## Table of gap between filled and empty levels, maximum atomic spin moment and distance to the site's neighbours for point defects in crystals that contain chromium

Calculations with PBEsol, performed in the unnamed plane-wave code, provide the gap between filled and empty levels, maximum atomic spin moment and distance to the site's neighbours of the 8 point defects in crystals that contain chromium tabulated below.

```
crystal     crystal structure                                            defect  gap between filled and empty levels (eV)  max. spin moment of an atom (μB)  mean distance to neighbours (Å)
NaCrSe2                  R-3m                         I-doped, cell of 28 atoms                                      0.00                              2.95                            2.819
CrReO4                  P-43m                        In-doped, cell of 48 atoms                                      0.00                              3.13                            2.360
MnCr2O4                spinel                        Ge-doped, cell of 28 atoms                                      0.00                              3.75                            1.948
MgMnCr4Se8              F-43m                        Cd-doped, cell of 28 atoms                                      0.00                              4.04                            2.732
CrCuS2                    R3m                        Sn-doped, cell of 28 atoms                                      0.04                              2.51                            2.654
CrF2                   P2_1/c  6.25% O, −1.2% biaxial strain in the (100) plane                                      0.13                              3.03                            1.932
Rb3Cr2Cl9            P6_3/mmc                        Se-doped, cell of 28 atoms                                      0.25                              2.55                            2.382
CrClO                       –                 Sn-doped, sheet, cell of 24 atoms                                      0.64                              2.34                            2.268
```

The gap between filled and empty levels and the maximum atomic spin moment show a broad tendency to run in opposite directions. Crystals with a larger gap between filled and empty levels mostly have a smaller maximum atomic spin moment. A counterexample is provided by CrF2 with 6.25% O and I-doped NaCrSe2. The former has the larger gap between filled and empty levels, 0.13 eV as opposed to 0.00 eV, but the larger maximum atomic spin moment, 3.03 μB as opposed to 2.95 μB.